For 10 crystals of space group P4/nmm, the table lists transverse speed of sound and elastic constant C11. These are calculated values, obtained with PBEsol in VASP.

| crystal | transverse speed of sound (km/s) | C11 (GPa) |
|---|---|---|
| RbMgBi | 1.587 | 47.04 |
| RbCdSb | 1.510 | 48.48 |
| CaLiSb | 2.705 | 87.23 |
| HfAg | 2.152 | 179.01 |
| ThSeO | 2.629 | 229.44 |
| ZrCoGe2 | 3.303 | 238.31 |
| ZrSiS | 4.352 | 268.70 |
| ZrSiO | 4.584 | 337.43 |
| TaNbN | 3.102 | 465.56 |
| HfTiC2 | 4.467 | 498.07 |

Of all the crystals here, HfTiC2 has the highest elastic constant C11 (498.07 GPa) and RbMgBi the lowest (47.04 GPa). Broadly, the higher the transverse speed of sound, the higher the elastic constant C11, though the rule is not strict. Take ZrSiS and TaNbN, which do not fit: the transverse speed of sound of ZrSiS is higher (4.352 km/s, against 3.102 km/s for TaNbN), whilst its elastic constant C11 is lower (268.70 GPa, against 465.56 GPa).